Point defects in crystals that contain gallium: maximum gap near the Fermi level and distance to the site's neighbours

Using GPAW with PBE+D3(BJ), we calculated the maximum gap near the Fermi level and distance to the site's neighbours for 6 point defects in crystals that contain gallium. The table shows what came out.

```
crystal     crystal structure                                                                defect  max. gap near the Fermi level (eV)  mean distance to neighbours (Å)
Ga4TeSe3                 P3m1                                                              6.25% Si                                 0.2                           2.4001
Ga3InSe4               P2_1/m                                            Hg-doped, cell of 32 atoms                                 0.4                           2.6392
GaInTeSe                  R3m  Sb-doped, −2.4% biaxial strain in the (0001) plane, cell of 28 atoms                                 0.4                           2.7584
GaS                      R-3m                                            Pb-doped, cell of 28 atoms                                 0.5                           2.7192
Ga8Se5S3                 P3m1                                            Zn-doped, cell of 48 atoms                                 0.5                           2.4287
Ga3InSe2S2               P3m1                                                              12.5% Sb                                 0.6                           2.5895
```

Of the crystals in the table, Sb-doped GaInTeSe has the largest distance to the site's neighbours, at 2.7584 Å, and Ga4TeSe3 with 6.25% Si has the smallest distance to the site's neighbours, at 2.4001 Å. The distance to the site's neighbours does not follow the maximum gap near the Fermi level in any obvious direction for this set. Averaged over the 3 crystals that contain indium, the distance to the site's neighbours is 2.6624 Å. For the rest it is 2.5160 Å.